This table contains calculated values of the minimum direct gap, ionisation energy and surface energy for 8 films that contain indium. The calculations were made with PBE in GPAW.

| crystal | crystal structure | film | minimum direct gap (eV) | ionisation energy (eV) | surface energy (J/m²) |
|---|---|---|---|---|---|
| In2S3(10-11) | R-3c | 8.2 Å | 1.49 | 6.725 | 0.058 |
| InAuAsCl(100) | Pmn2_1 | 6.1 Å | 0.94 | 6.418 | -0.097 |
| ScInO3(001) | C2/m | 13.3 Å | 2.65 | 6.397 | 0.730 |
| Al2InP2N(11-20) | P3m1 | 3.7 Å | 2.18 | 5.743 | 0.222 |
| GaIn2As3(100) | Imm2 | 4.3 Å | 1.63 | 5.143 | 0.378 |
| In3SbAsN(11-20) | P3m1 | 6.3 Å | 0.51 | 4.780 | 0.266 |
| InBPN(11-20) | R3m | 10.2 Å | 0.28 | 4.715 | 0.821 |
| YScInN3(110) | I4mm | 9.5 Å | 0.76 | 3.707 | 0.821 |

Where the ionisation energy is higher, the surface energy is usually lower. An exception is ScInO3(001): its ionisation energy is higher than that of In3SbAsN(11-20) (6.397 eV against 4.780 eV), yet its surface energy is higher (0.730 J/m² against 0.266 J/m²).

In3SbAsN(11-20) and InBPN(11-20) have nearly the same ionisation energy (4.780 eV and 4.715 eV), but their surface energy differs clearly (0.266 J/m² and 0.821 J/m²). Crystals that contain arsenic, 3 in number, have a mean surface energy of 0.182 J/m². For the others the mean is 0.530 J/m².